**Computed values: minimum direct gap and mean nearest-neighbour distance of crystals that contain indium**

Below you will find 10 crystals that contain indium. Their minimum direct gap and mean nearest-neighbour distance were calculated with PBE, and VASP 6.6.1 was the program used.

| crystal | minimum direct gap (eV) | mean nearest-neighbour distance (Å) |
|---|---|---|
| Al2InSb2As (Cm) | 0.382 | 2.60 |
| GaIn2P3 (P3m1) | 0.423 | 2.48 |
| YSc2InN4 (P4mm) | 0.431 | 2.25 |
| In2HgSe4 (I-4) | 0.623 | 2.65 |
| InAlN2 (I-42d) | 1.295 | 1.98 |
| YSc2In3N6 (Cm) | 1.499 | 2.30 |
| AlInP2 (P-4m2) | 1.571 | 2.44 |
| In2GeSnO7 (Cm) | 1.594 | 1.91 |
| InCu2BiO4 (P2/m) | 1.692 | 1.95 |
| AlInO3 (R3m) | 2.272 | 1.96 |

As a general pattern, the minimum direct gap tends to be smaller where the mean nearest-neighbour distance is larger. Some crystals may not follow it. Exceptions do occur, such as In2HgSe4 compared with GaIn2P3. With 2.65 Å against 2.48 Å, In2HgSe4 has the larger mean nearest-neighbour distance, but its minimum direct gap (0.623 eV) is larger than that of GaIn2P3 (0.423 eV). Another counterexample comes from AlInP2 and YSc2InN4. If you look at the mean nearest-neighbour distance, AlInP2 has the larger value (2.44 Å against 2.25 Å). Now look at the minimum direct gap. Here AlInP2 has 1.571 eV and YSc2InN4 has 0.431 eV, so the minimum direct gap of AlInP2 is larger than that of YSc2InN4.